Fermi velocity and maximum atomic spin moment for a set of crystals that contain nickel

With vdW-DF-cx in SIESTA 5.4.2, the Fermi velocity and maximum atomic spin moment were calculated for 7 crystals that contain nickel. The table collects the results. Before these calculations, the crystal structures had been relaxed with PBE.

| crystal | structure | mean Fermi velocity (×10⁵ m/s) | max. spin moment of an atom (μB) |
|---|---|---|---|
| TiAlCoNi | P4mm | 2.59 | 0.00 |
| Ni2Pd | P-3m1 | 2.41 | 0.73 |
| NiPd | Pmmn | 2.15 | 0.79 |
| NiPt | WC type | 2.42 | 0.81 |
| CoNiPt | Imm2 | 3.10 | 1.80 |
| FeNi | WC type | 3.35 | 2.48 |
| MnNi3 | Cu3Au type | 2.19 | 3.04 |

Between Fermi velocity and maximum atomic spin moment there is no evident trend across the listed crystals. With Fermi velocity values of 2.15 ×10⁵ m/s and 2.19 ×10⁵ m/s, NiPd and MnNi3 are almost alike in this respect. Their maximum atomic spin moment, however, differs clearly, at 0.79 μB and 3.04 μB. Of all entries, MnNi3 has the largest maximum atomic spin moment (3.04 μB) and TiAlCoNi the smallest (0.00 μB).